### Formation energy and lattice parameter a of crystals of space group I4_1/a that contain oxygen

Below are 10 crystals of space group I4_1/a that contain oxygen with their formation energy and lattice parameter a. All values were calculated in SevenNet at the SevenNet-l3i5 level.

| crystal | formation energy (eV/atom) | a (Å) |
|---|---|---|
| AuReO4 | −0.983 | 5.7582 |
| AgReO4 | −1.246 | 5.6072 |
| BiAsO4 | −1.297 | 5.1569 |
| CaSeO4 | −1.626 | 5.1228 |
| CaTeO4 | −1.730 | 5.3358 |
| NaReO4 | −1.808 | 5.4939 |
| TiSnO4 | −2.199 | 4.9506 |
| HfGeO4 | −2.596 | 4.8939 |
| ZrTiO4 | −3.170 | 5.0080 |
| ZrHfO4 | −3.403 | 5.1174 |

There is a general tendency here for a larger lattice parameter a to go with a higher formation energy. Compare NaReO4 with BiAsO4: NaReO4 has the larger lattice parameter a (5.4939 Å against 5.1569 Å) but the lower formation energy (−1.808 eV/atom against −1.297 eV/atom). Range of lattice parameter a: from 4.8939 Å for HfGeO4 up to 5.7582 Å for AuReO4.